A comparison of minimum optical phonon frequency, elastic constant C11 and volume per atom across crystals that contain silver

For 11 crystals that contain silver, the minimum optical phonon frequency, elastic constant C11 and volume per atom were calculated with SevenNet-0, using SevenNet, and the results are collected in the following table. Of the quantities listed, only the mean atomic mass is independent of the calculations, since it is fixed by the formula.

```
crystal    structure  mean atomic mass (u)  min. optical phonon at Γ (cm⁻¹)  C11 (GPa)  volume per atom (Å³)
TiAl2Ag       P4/mmm                 52.43                             89.8        114                 16.60
AlCuAg          P3m1                 66.13                             75.9        123                 15.19
ZnNiAg         P-62m                 77.31                             73.1        122                 14.48
InNi2AgBi       P3m1                109.81                             54.6        119                 18.77
AgAu2Bi        F-43m                177.70                             45.0         62                 21.09
ScAgS2          P3m1                 54.24                             42.0         89                 21.09
NaAg4Sn2        R-3m                 98.84                             28.8         87                 22.03
AgAu5Sn6       P-3m1                150.41                             18.9         71                 23.93
AgAu2Sn3        R-3c                142.99                             12.6         72                 23.86
Ag2SiF6        Fm-3m                 39.76                            -98.7         32                 13.64
AgHg2N        P4/mmm                130.76                           -226.1          1                 25.29
```

The minimum optical phonon frequency is highest for TiAl2Ag, at 89.8 cm⁻¹, and lowest for AgHg2N, at -226.1 cm⁻¹. The minimum optical phonon frequency and the elastic constant C11 rise together in most cases, though not in every pair of crystals. TiAl2Ag departs from this trend. Its minimum optical phonon frequency is higher than that of ZnNiAg (89.8 cm⁻¹ against 73.1 cm⁻¹), yet its elastic constant C11 is lower (114 GPa against 122 GPa). The comparison of AgAu2Bi with NaAg4Sn2 likewise departs from the trend. Here AgAu2Bi exhibits the higher minimum optical phonon frequency (45.0 cm⁻¹ versus 28.8 cm⁻¹), yet its elastic constant C11 of 62 GPa is lower than the 87 GPa found for NaAg4Sn2. Where the table lists a negative phonon frequency, the frequency is in fact imaginary, and the structure cannot be regarded as stable in this form.